### Results for crystals that contain cadmium: transverse speed of sound, Young's modulus, mean nearest-neighbour distance and longitudinal speed of sound

Each of the 8 crystals that contain cadmium below was calculated with PBEsol in VASP, and the table gives the resulting transverse speed of sound, Young's modulus, mean nearest-neighbour distance and longitudinal speed of sound.

\begin{tabular}{lrrrrr}
\hline
crystal & structure & transverse speed of sound (km/s) & Young's modulus (GPa) & mean nearest-neighbour distance (Å) & longitudinal speed of sound (km/s) \\
\hline
ScInCdO4 & R3m & 2.49 & 100.22 & 2.1092 & 5.8 \\
CdCo3O4 & Pm-3m & 1.60 & 53.04 & 2.1757 & 5.4 \\
MgZn2CdS4 & Pm & 2.49 & 63.88 & 2.3609 & 5.1 \\
MgCd3Se2S2 & R3m & 1.87 & 44.46 & 2.5472 & 4.1 \\
Cd4TeSeS2 & I-4 & 1.72 & 43.44 & 2.5796 & 3.7 \\
BeCd2Te3 & P3m1 & 1.74 & 45.74 & 2.6222 & 3.5 \\
Al2Cd & Immm & 1.74 & 42.67 & 2.8801 & 4.2 \\
Cd6Mo & Fm-3m & 2.14 & 104.21 & 2.9587 & 4.0 \\
\hline
\end{tabular}

The largest mean nearest-neighbour distance in the set belongs to Cd6Mo at 2.9587 Å, the smallest to ScInCdO4 at 2.1092 Å. In most cases a crystal whose longitudinal speed of sound is higher than another's has a mean nearest-neighbour distance that is smaller. Compare Al2Cd and Cd4TeSeS2: the longitudinal speed of sound is 4.2 km/s for Al2Cd and 3.7 km/s for Cd4TeSeS2, while the mean nearest-neighbour distance is 2.8801 Å and 2.5796 Å. So here the higher longitudinal speed of sound goes with the larger mean nearest-neighbour distance. The same holds for Cd6Mo against BeCd2Te3. With 4.0 km/s, the longitudinal speed of sound of Cd6Mo is higher than that of BeCd2Te3 (3.5 km/s), and still the mean nearest-neighbour distance of Cd6Mo, 2.9587 Å, is larger than that of BeCd2Te3, 2.6222 Å.

These calculations say nothing about whether each crystal can be made, and some of them exist only on paper.